Density of states near the Fermi level, maximum atomic spin moment and Fermi velocity for a set of crystals of space group P-6m2

This table covers 9 crystals of space group P-6m2. Its columns show the density of states near the Fermi level, maximum atomic spin moment and Fermi velocity. Each value is the result of a calculation with rSCAN, done in VASP. These calculations start from structures that were already relaxed with PBE.

| crystal | DOS within 0.2 eV of the Fermi level (states/eV per atom) | max. spin moment of an atom (μB) | mean Fermi velocity (×10⁵ m/s) |
|---|---|---|---|
| Co3Rh | 0.84 | 1.96 | 3.67 |
| CoAg3 | 0.44 | 2.07 | 6.40 |
| Co3Pd | 0.82 | 1.97 | 3.55 |
| Fe2CoPd | 1.13 | 3.02 | 2.61 |
| CoNi2Pd | 1.08 | 2.04 | 3.18 |
| Fe2TeSe | 0.88 | 3.12 | 1.58 |
| CoCu3 | 0.49 | 1.93 | 5.54 |
| Mn2CoPd | 0.35 | 3.80 | 6.13 |
| CoRu2Mo | 1.01 | 1.85 | 3.63 |

The maximum atomic spin moment ranges from 1.85 μB for CoRu2Mo up to 3.80 μB for Mn2CoPd. The maximum atomic spin moment and the Fermi velocity show no clear link in this table. Compare CoAg3 and CoNi2Pd. Their maximum atomic spin moment barely differs: 2.07 μB against 2.04 μB. Their Fermi velocity does: 6.40 ×10⁵ m/s against 3.18 ×10⁵ m/s.